Calculated defect formation energy, maximum shift of a host atom and outward shift of the neighbours of point defects in crystals that contain antimony

For 10 point defects in crystals that contain antimony, the table gives the defect formation energy, maximum shift of a host atom and outward shift of the neighbours as calculated with PBE in the unnamed plane-wave code.

```
crystal	crystal structure	defect	defect formation energy (eV)	max. shift of a host atom (Å)	mean outward shift of neighbours (Å)
La5Sb3	P6_3/mcm	Sb vacancy, cell of 31 atoms	3.89	0.111	0.03
GaInSbAs	P3m1	Ga vacancy (next to 4 As), cell of 35 atoms	2.79	0.471	-0.07
Al5Sb2As2P	Cm	Sb-on-Al antisite (next to 3 As and 1 Sb), cell of 30 atoms	2.20	0.296	0.28
NiSbO3	R3	Sb vacancy (site 1 of 2), cell of 39 atoms	2.12	0.366	0.26
Ga3InSb3As	Amm2	Ga vacancy (next to 2 As and 2 Sb), cell of 31 atoms	1.90	0.287	-0.15
PtSb2	Pa-3	Pt vacancy, cell of 23 atoms	1.70	0.130	-0.10
Al2Ga4InSb7	Cm	Al-on-Sb antisite (site 5 of 7), cell of 28 atoms	1.61	0.158	-0.12
Al3InSb2P2	Cm	In-on-Al antisite (site 1 of 3), cell of 32 atoms	0.54	0.140	0.14
Ga2SbAs	R3m	As-on-Sb antisite, cell of 28 atoms	-0.44	0.138	-0.13
GaBSb2	P-4m2	Ga-on-B antisite, cell of 64 atoms	-1.53	0.287	0.29
```

In this table, the defect formation energy and the maximum shift of a host atom are not related in any clear way. The highest defect formation energy in the table belongs to the Sb vacancy in La5Sb3, the lowest defect formation energy to the Ga-on-B antisite in GaBSb2. The defects carry no charge, and atoms removed or added are exchanged with the pure elements.